The workflow computed mean nearest-neighbour distance, density of states near the Fermi level and lattice parameter c for 6 crystals of space group I4/mmm that contain arsenic. It used r2SCAN+rVV10 as the method and VASP as the program. The results are collected in the following table. Mean atomic masses are taken from the chemical formulas. They are not outputs of the calculations.

| crystal | mean atomic mass (u) | mean nearest-neighbour distance (Å) | DOS within 0.2 eV of the Fermi level (states/eV per atom) | c (Å) |
|---|---|---|---|---|
| TaAs2 | 110.26 | 2.761 | 0.4 | 8.508 |
| NbAs2 | 80.92 | 2.758 | 0.4 | 8.508 |
| MoAs2 | 81.93 | 2.740 | 0.7 | 8.415 |
| BaRu2As2 | 97.86 | 2.627 | 0.3 | 12.279 |
| SrRu2As2 | 87.92 | 2.604 | 0.3 | 11.236 |
| LaRu2As2 | 98.18 | 2.600 | 0.5 | 10.770 |

The largest lattice parameter c in the table is that of BaRu2As2, 12.279 Å. The smallest is that of MoAs2, 8.415 Å. The lattice parameter c and the density of states near the Fermi level mostly move in opposite directions. Where the lattice parameter c is larger, the density of states near the Fermi level is usually lower. LaRu2As2 and TaAs2 are an example of an exception. Although the lattice parameter c of LaRu2As2 is larger, at 10.770 Å against 8.508 Å, its density of states near the Fermi level is higher, at 0.5 states/eV per atom against 0.4 states/eV per atom. NbAs2 and MoAs2 stand close together in lattice parameter c, at 8.508 Å and 8.415 Å. In density of states near the Fermi level they are clearly apart, at 0.4 states/eV per atom and 0.7 states/eV per atom.